The following table contains calculated values: the mean nearest-neighbour distance, band gap and ionisation energy of 10 films that contain oxygen, obtained with LDA in CP2K 2026.2.

\begin{tabular}{lrrrrr}
\hline
crystal & crystal structure & film & mean nearest-neighbour distance (Å) & band gap (eV) & ionisation energy (eV) \\
\hline
Bi2SeO2(101) & I4/mmm & 3.7 Å & 2.2773 & 1.498 & 5.37 \\
LaYO3(11-20) & P3m1 & 5.7 Å & 2.1833 & 2.500 & 4.05 \\
MgZnO2(110) & P4/mmm & 6.4 Å & 2.1040 & 1.143 & 4.68 \\
CaSnO3(10-11) & R-3 & 13.6 Å & 2.0508 & 2.187 & 5.21 \\
ZrO2(100) & P4\_2/nmc & 7.2 Å & 1.9981 & 3.347 & 6.17 \\
CaMoO4(001) & I4\_1/a & 8.5 Å & 1.8708 & 3.236 & 7.68 \\
TiO2(001) & Pbcn & 12.2 Å & 1.8317 & 2.406 & 7.14 \\
Ga2O3(0001) & R-3c & 4.5 Å & 1.8203 & 2.366 & 6.53 \\
TiSiO4(100) & Cmmm & 6.3 Å & 1.7402 & 3.196 & 8.14 \\
Al2Ge2O7(001) & C2/c & 4.6 Å & 1.6795 & 3.476 & 6.69 \\
\hline
\end{tabular}

- In general, a larger mean nearest-neighbour distance goes together with a lower ionisation energy.
- Bi2SeO2(101) and MgZnO2(110) form an exception: with mean nearest-neighbour distance values of 2.2773 Å and 2.1040 Å, the ionisation energy of Bi2SeO2(101) (5.37 eV) is higher than that of MgZnO2(110) (4.68 eV).
- A further exception is found when CaMoO4(001) is compared with Ga2O3(0001): CaMoO4(001) has the larger mean nearest-neighbour distance (1.8708 Å against 1.8203 Å), yet its ionisation energy is higher than that of Ga2O3(0001) (7.68 eV against 6.53 eV).